**Films that contain arsenic: calculated minimum direct gap, electron affinity and ionisation energy**

We report the minimum direct gap, electron affinity and ionisation energy of 6 films that contain arsenic, calculated at the LDA level with Quantum ESPRESSO 7.5. Prior to these calculations, all structures were relaxed using r2SCAN.

\begin{tabular}{lrrrrr}
\hline
crystal & crystal structure & film & minimum direct gap (eV) & electron affinity (eV) & ionisation energy (eV) \\
\hline
AlInAsP(11-20) & P3m1 & 8.2 Å & 1.588 & 4.1 & 5.6 \\
Al3AsPN(11-20) & P3m1 & 3.7 Å & 1.610 & 4.1 & 5.7 \\
Al3Ga2As5(11-20) & R3m & 8.0 Å & 1.456 & 4.3 & 5.4 \\
In2SbAs(110) & I-42d & 11.2 Å & 0.480 & 4.4 & 4.9 \\
Al2GaAs3(010) & Imm2 & 6.1 Å & 0.717 & 5.0 & 5.4 \\
Al3As2P(010) & Imm2 & 6.0 Å & 0.516 & 5.2 & 5.7 \\
\hline
\end{tabular}

A larger electron affinity is, for the most part, accompanied by a smaller minimum direct gap. Comparing Al2GaAs3(010) with In2SbAs(110) illustrates a departure from the trend. With an electron affinity of 5.0 eV against 4.4 eV, Al2GaAs3(010) might be expected to follow the pattern, yet its minimum direct gap of 0.717 eV is larger than the 0.480 eV found for In2SbAs(110).